This table lists minimum optical phonon frequency and volume per atom for 7 crystals that contain osmium, all calculated with PET-MAD-S 1.6 in UPET.

```json
[
  {"crystal": "LaOs4Bi12", "structure": "Im-3", "min. optical phonon at Γ (cm⁻¹)": -25, "volume per atom (Å³)": 27.07},
  {"crystal": "Zn4GaInOs2", "structure": "R-3m", "min. optical phonon at Γ (cm⁻¹)": 42, "volume per atom (Å³)": 14.65},
  {"crystal": "Zn4GaAgOs2", "structure": "R-3m", "min. optical phonon at Γ (cm⁻¹)": 53, "volume per atom (Å³)": 14.08},
  {"crystal": "LuYZnOs", "structure": "F-43m", "min. optical phonon at Γ (cm⁻¹)": 97, "volume per atom (Å³)": 19.92},
  {"crystal": "OsTeSe", "structure": "Pmn2_1", "min. optical phonon at Γ (cm⁻¹)": 106, "volume per atom (Å³)": 21.02},
  {"crystal": "OsSe2", "structure": "Pnnm", "min. optical phonon at Γ (cm⁻¹)": 119, "volume per atom (Å³)": 18.58},
  {"crystal": "RuOsAs4", "structure": "P2/m", "min. optical phonon at Γ (cm⁻¹)": 131, "volume per atom (Å³)": 17.11}
]
```

If you try to line up volume per atom against minimum optical phonon frequency here, no pattern really shows up. The range of volume per atom runs from 14.08 Å³ for Zn4GaAgOs2 up to 27.07 Å³ for LaOs4Bi12. The 3 crystals that contain zinc have a mean volume per atom of 16.22 Å³, the rest 20.95 Å³. Keep in mind what a negative entry means here. It is an imaginary phonon frequency, and it signals that the crystal is not stable in the form we computed.